Calculated lattice parameter c, volume per atom and effective electron mass of crystals of space group R32

The table below lists the lattice parameter c, volume per atom and effective electron mass of 14 crystals of space group R32. I calculate all values with PBEsol in ABINIT 10.8.3.

```
crystal	c (Å)	volume per atom (Å³)	electron mass (mₑ)
LuYO3	14.8335	13.8	0.44
YInO3	14.9738	13.6	0.32
YGaO3	14.2447	12.0	0.36
LiTa2AgO6	13.7446	11.3	0.60
YAlO3	13.7494	11.3	0.49
GaInO3	13.9036	11.2	0.18
ScGaO3	13.9055	10.6	0.44
AlInO3	13.5965	10.6	0.26
LaYAl2O6	12.8426	10.4	1.30
MgTiO3	13.6058	10.1	2.09
YAl2InO6	12.7152	10.0	0.35
MgGeO3	13.3549	9.7	0.31
YAl2GaO6	12.8316	9.7	0.37
AlGaO3	13.2145	9.1	0.33
```

The lattice parameter c is largest for YInO3, at 14.9738 Å, and smallest for YAl2InO6, at 12.7152 Å. As a rule, though not a strict one, a crystal with a larger lattice parameter c also has a larger volume per atom. Compare ScGaO3 with LiTa2AgO6. The lattice parameter c is 13.9055 Å for ScGaO3 and 13.7446 Å for LiTa2AgO6. The volume per atom is 10.6 Å³ and 11.3 Å³. So ScGaO3 has the larger lattice parameter c and yet the smaller volume per atom. With one element going down a group (YAlO3 13.7494 Å, YGaO3 14.2447 Å, YInO3 14.9738 Å), the lattice parameter c rises step by step. Averaged over the crystals that contain aluminium, 6 in all, the lattice parameter c is 13.1583 Å. For the rest it is 14.0708 Å.